Using FLEUR MaX-R8.1, the minimum direct gaps of 8 crystals of space group P-4m2 were calculated with WC. The results are set out in the table below. Before these calculations, the structures were relaxed with r2SCAN. The mean atomic mass is not a result of the calculations. It follows directly from the chemical formula.

```json
[
  {"crystal": "MgCd3O4", "mean atomic mass (u)": 53.19, "minimum direct gap (eV)": 0.16},
  {"crystal": "Al2CO", "mean atomic mass (u)": 20.49, "minimum direct gap (eV)": 1.27},
  {"crystal": "Zn2SeS", "mean atomic mass (u)": 60.45, "minimum direct gap (eV)": 1.46},
  {"crystal": "MgZnSe2", "mean atomic mass (u)": 61.91, "minimum direct gap (eV)": 1.69},
  {"crystal": "MgZnO2", "mean atomic mass (u)": 30.42, "minimum direct gap (eV)": 1.90},
  {"crystal": "LuNbO4", "mean atomic mass (u)": 55.31, "minimum direct gap (eV)": 1.98},
  {"crystal": "Mg2SeS", "mean atomic mass (u)": 39.91, "minimum direct gap (eV)": 2.70},
  {"crystal": "Zr3HfO8", "mean atomic mass (u)": 48.35, "minimum direct gap (eV)": 4.11}
]
```

In this table, mean atomic mass and minimum direct gap show no clear relation to each other. The minimum direct gap ranges from 0.16 eV for MgCd3O4 to 4.11 eV for Zr3HfO8.